## Crystals of three elements: calculated birefringence, density and refractive index

This table records the calculated birefringence, density and refractive index for 8 crystals of three elements. All calculations were done with PBEsol in the unnamed plane-wave code.

```
crystal           birefringence, extraordinary less ordinary index  density (g/cm³)  long-wavelength refractive index
Y3InO6 (R3)                                                 -0.065              5.7                              2.08
ScNbO4 (I4_1/a)                                             -0.132              5.2                              2.39
ScGaO3 (R3c)                                                -0.052              5.1                              2.17
CaGeO3 (R-3)                                                -0.078              4.6                              1.96
Mg3BeTe4 (P-43m)                                             0.000              4.1                              2.48
HfSiO4 (F-43m)                                               0.000              3.3                              1.50
MgBe2N2 (P-3m1)                                              0.077              3.1                              2.17
AlPO4 (I-4)                                                  0.004              2.2                              1.47
```

The highest density in the table was found for Y3InO6 (5.7 g/cm³), the lowest density for AlPO4 (2.2 g/cm³). A higher density tended to go with a lower birefringence in this set. Comparing Y3InO6 with ScNbO4 went against the tendency: the density of Y3InO6 was higher (5.7 g/cm³ against 5.2 g/cm³), yet its birefringence was higher (-0.065 against -0.132).